This table collects calculated maximum shift of a host atom and outward shift of the neighbours for 14 molybdenum vacancies, obtained with SevenNet-l3i5 in SevenNet 0.13.0.

| crystal | crystal structure | defect | max. shift of a host atom (Å) | mean outward shift of neighbours (Å) |
|---|---|---|---|---|
| MoO2 | P4_2/mnm | Mo vacancy, cell of 23 atoms | 0.33 | 0.2 |
| HfMoCN | P3m1 | Mo vacancy, cell of 35 atoms | 0.54 | 0.1 |
| TaMoN | P4/nmm | Mo vacancy, cell of 23 atoms | 0.07 | 0.0 |
| WMoSi4 | Cmmm | Mo vacancy, cell of 35 atoms | 0.04 | 0.0 |
| MoN | P6_3mc | Mo vacancy (site 2 of 2), cell of 31 atoms | 0.24 | 0.0 |
| TiMo7N8 | P3m1 | Mo vacancy (site 1 of 3), cell of 31 atoms | 0.21 | 0.0 |
| TaMo3N4 | P-6m2 | Mo vacancy (site 2 of 2), cell of 31 atoms | 0.18 | 0.0 |
| AlMo3 | Pm-3n | Mo vacancy, cell of 31 atoms | 0.07 | 0.0 |
| GaMo2C | P6_3/mmc | Mo vacancy, cell of 31 atoms | 0.07 | 0.0 |
| TaMo | R-3m | Mo vacancy (next to 6 Mo and 2 Ta), cell of 31 atoms | 0.06 | 0.0 |
| LaMo6S8 | R-3 | Mo vacancy, cell of 29 atoms | 0.10 | 0.0 |
| Pt2MoSi3 | Pmc2_1 | Mo vacancy, cell of 23 atoms | 0.09 | 0.0 |
| HfMo2 | cubic Laves | Mo vacancy, cell of 23 atoms | 0.10 | -0.1 |
| MoAs | P6_3/mmc | Mo vacancy (site 1 of 2), cell of 31 atoms | 0.25 | -0.1 |

- The maximum shift of a host atom ranges from 0.04 Å for the Mo vacancy in WMoSi4 to 0.54 Å for the Mo vacancy in HfMoCN.
- In this table, the outward shift of the neighbours and the maximum shift of a host atom show no clear relation.
- The 5 crystals that contain nitrogen have a mean maximum shift of a host atom of 0.25 Å, while the others have one of 0.12 Å.